## Calculated degree of spin polarisation near the Fermi level and density of crystals of four elements

For 21 crystals of four elements, the table gives the degree of spin polarisation near the Fermi level and density as calculated with PBEsol in VASP 6.6.1.

```
crystal               degree of spin polarisation (%)  density (g/cm³)
MnCo2Ni4Ru (P-4m2)                               4.33              9.6
MnAgPtSn (F-43m)                                 7.01             11.9
BaYMn2O5 (P4/mmm)                                9.18              6.2
TaCr2AlSe6 (R3)                                 10.26              6.7
LaCoPtSi2 (I-4m2)                               15.54              8.9
Ba2VMoO6 (P4/mmm)                               19.50              6.9
CaCoSeO (Cmcm)                                  19.61              5.2
MnCo2Ni4Pt (Pmm2)                               22.97             11.2
Ti3V3Si2Ge (P-6)                                27.04              5.5
CeWPb2S6 (P4/mmm)                               29.32              6.2
Mn6GaInN2 (P4/mmm)                              31.31              8.3
Ba2Mn3As2O2 (I4/mmm)                            31.59              6.6
Co4PdPt2Ru (P2/m)                               33.60             13.6
NiPd2Pt2Ge (Pmmm)                               37.44             13.0
Ba2VCrO6 (P4/mmm)                               38.06              6.6
TbNi2B2C (I4/mmm)                               71.39              8.2
Lu2TiCoO6 (Fm-3m)                               81.58              8.7
Ba2RuSnO6 (Fm-3m)                               88.58              7.3
MnGaFeCo (F-43m)                                90.04              8.9
NdAuSO (P4/nmm)                                 98.56              9.6
MgCrPBr (Pmm2)                                 100.00              3.2
```

Of the crystals in the table, MgCrPBr has the highest degree of spin polarisation near the Fermi level, 100.00 %, and MnCo2Ni4Ru the lowest degree of spin polarisation near the Fermi level, 4.33 %. In this table, the density and the degree of spin polarisation near the Fermi level are not related in any clear way. Mn6GaInN2 and TbNi2B2C have nearly the same density, 8.3 g/cm³ and 8.2 g/cm³, but clearly different degree of spin polarisation near the Fermi level: 31.31 % against 71.39 %.